### Crystals of space group R-3m: elastic constant C44 and volume per atom

This table holds calculated values of elastic constant C44 and volume per atom for 18 crystals of space group R-3m. The calculations used PET-OMAD-S and were run in UPET 0.3.1.

| crystal | C44 (GPa) | volume per atom (Å³) |
|---|---|---|
| Lu4Ag2AuIr | 31.98 | 20.518 |
| Al4SiC2 | 71.52 | 14.048 |
| Sr2TlCdHg4 | 7.18 | 25.677 |
| Li4AgCl5 | 15.87 | 17.103 |
| Nb3Al3N8 | 60.98 | 10.785 |
| Sc8AlInN10 | 122.11 | 10.998 |
| Ge2TeS | 59.70 | 22.302 |
| Co4CuPt3O8 | 70.80 | 9.930 |
| Ca4Li2PbBi | 15.65 | 27.799 |
| Zr2AlRh4Bi | 26.53 | 16.725 |
| Sn2TeS | 45.11 | 27.137 |
| CsLaS2 | 19.93 | 31.428 |
| RbLaS2 | 20.28 | 29.733 |
| Ba2PCl | 17.57 | 34.190 |
| Ge4SeS3 | 60.53 | 19.624 |
| MgCu3 | 39.76 | 13.165 |
| K4ZnP2 | 4.84 | 33.163 |
| Zr2Hf3N5 | 195.60 | 11.538 |

No crystal in the table exceeds the elastic constant C44 of Zr2Hf3N5, and none falls below that of K4ZnP2. Crystals with a larger volume per atom mostly have a lower elastic constant C44. Sn2TeS and Li4AgCl5 go against this tendency. Sn2TeS has the larger volume per atom (27.137 Å³ against 17.103 Å³), yet its elastic constant C44, 45.11 GPa, is higher than that of Li4AgCl5, 15.87 GPa.